Table of density of states near the Fermi level and maximum atomic spin moment: point defects in crystals that contain vanadium

For 11 point defects in crystals that contain vanadium, the following table gives the density of states near the Fermi level and maximum atomic spin moment. All values were calculated with r2SCAN+D3(BJ), using VASP.

```
crystal   crystal structure                                     defect  DOS within 0.4 eV of the Fermi level (states/eV per atom)  max. spin moment of an atom (μB)
VMoSe2S2              P-6m2                V vacancy, cell of 23 atoms                                                       0.28                             0.736
VWSe2S2                P3m1                                    12.5% P                                                       0.17                             1.097
VWTe2S2               P-6m2                 In-doped, cell of 24 atoms                                                       0.51                             1.261
VSe2              CdI2 type                  P-doped, cell of 27 atoms                                                       0.51                             1.305
VMoS4                 P-6m2                V vacancy, cell of 23 atoms                                                       0.18                             0.602
ZrVSe2S2              P-3m1                                     25% As                                                       0.39                             1.400
VWS4                  P-6m2  S vacancy (next to 3 W), cell of 23 atoms                                                       0.21                             1.001
VSnSe2S2              P-3m1                 In-doped, cell of 24 atoms                                                       0.47                             1.330
VMoTe3Se               P3m1                 Sb-doped, cell of 24 atoms                                                       0.46                             1.253
VS2                P6_3/mmc                 Ta-doped, cell of 24 atoms                                                       0.23                             1.143
VPt3S8                P-3m1                 Bi-doped, cell of 36 atoms                                                       0.30                             1.430
```

On the whole, the density of states near the Fermi level is higher where the maximum atomic spin moment is larger, though the tendency is not without exceptions. The tendency has exceptions. One is Bi-doped VPt3S8, which has a larger maximum atomic spin moment than In-doped VWTe2S2 (1.430 μB against 1.261 μB) but a density of states near the Fermi level of 0.30 states/eV per atom, lower than the 0.51 states/eV per atom of In-doped VWTe2S2.